Calculated here with MACE-MPA-0 in MACE 0.3.16: mean nearest-neighbour distance and Debye temperature of 9 crystals of space group Cm that contain sulfur, one row per crystal.

```
crystal      mean nearest-neighbour distance (Å)  elastic Debye temperature (K)
ZnHg2Se2S                                   2.49                          172.2
Mg5CdSe4S2                                  2.52                          256.5
MnZnCd2S4                                   2.43                          241.9
Zn4Cd2Se3S3                                 2.44                          249.7
MgCd4Te4S                                   2.74                          166.8
ZnPb2Se2S                                   2.57                          109.5
AlGaS3                                      2.31                          384.4
Li4SiGeS6                                   2.25                          331.3
Si2Ge2SN4O                                  1.79                          621.1
```

Crystals with a higher Debye temperature tend to have a smaller mean nearest-neighbour distance, though not in every case. Compared with MnZnCd2S4, Mg5CdSe4S2 has a higher Debye temperature, 256.5 K against 241.9 K, and nevertheless a larger mean nearest-neighbour distance, 2.52 Å against 2.43 Å. At the top of the range sits MgCd4Te4S, with a mean nearest-neighbour distance of 2.74 Å. Si2Ge2SN4O is at the bottom with 1.79 Å.